Calculation record: band gaps of crystals that contain scandium

Calculations with rev-vdW-DF2 in CP2K gave the band gaps of 8 crystals that contain scandium, which the table reports. Structural relaxation was done in advance, with PBE. The mean atomic mass requires no calculation. It is fixed by the formula.

| crystal | structure | band gap (eV) | mean atomic mass (u) |
|---|---|---|---|
| LiSc2Ga2 | P4/mbm | 0.000 | 47.26 |
| Li2ScNbS4 | P2/m | 0.000 | 35.00 |
| YScPb | I4/mmm | 0.000 | 113.69 |
| ScNbC2 | R-3m | 0.000 | 40.47 |
| ScGaInN3 | P-3m1 | 0.840 | 45.25 |
| Sc2GaInCd2O8 | C2/m | 1.731 | 44.80 |
| ScTaPb2O6 | Amm2 | 2.862 | 73.63 |
| ScGaN2 | Pna2_1 | 3.117 | 35.67 |

Within this table, knowing the band gap of a crystal does not indicate its mean atomic mass.